**Computed minimum direct gap, density and effective hole mass of crystals of space group C2/m**

Listed below are 9 crystals of space group C2/m together with their minimum direct gap, density and effective hole mass. These quantities were computed with PBE, and the calculations were run in the unnamed code.

```
crystal    minimum direct gap (eV)  density (g/cm³)  hole mass (mₑ)
NaAu7O4                       0.57             11.0             0.4
AlIn2N3                       1.01              7.1             0.5
Sc3InN4                       0.99              5.3             0.5
Sr4AlSbO8                     2.80              5.3             2.7
KSn2BiO6                      1.97              5.2             1.4
Sc3AlN4                       1.36              4.2             0.4
Sc3Al2N5                      1.56              4.1             0.4
RbKLa2S4                      2.78              3.6             0.8
Sc2Si2O7                      4.50              3.3             3.3
```

The density and the minimum direct gap vary largely in opposite directions: a higher density usually coincides with a smaller minimum direct gap. Sr4AlSbO8 and Sc3Al2N5 do not follow the tendency. The density is 5.3 g/cm³ for Sr4AlSbO8 and 4.1 g/cm³ for Sc3Al2N5, so higher for Sr4AlSbO8, while the minimum direct gap of Sr4AlSbO8 (2.80 eV) is larger than that of Sc3Al2N5 (1.56 eV).